Computed values of the Debye temperature and lattice parameter a are given for 6 crystals of space group P3m1 that contain bromine. We used PET-MAD-S 1.6 within UPET 0.3.1.

\begin{tabular}{lrr}
\hline
crystal & elastic Debye temperature (K) & a (Å) \\
\hline
Na2InBr2Cl & 189.82 & 4.250 \\
NaAgBr2 & 180.73 & 4.167 \\
Cu4BrCl3 & 187.74 & 3.822 \\
LiCuBrCl & 199.68 & 3.925 \\
Mg2PBr & 322.23 & 3.968 \\
Na2LiBr2Cl & 237.69 & 4.007 \\
\hline
\end{tabular}

No systematic dependence of the Debye temperature on the lattice parameter a appears in these data. Among these crystals, the Debye temperature is highest for Mg2PBr (322.23 K). It is lowest for NaAgBr2 (180.73 K).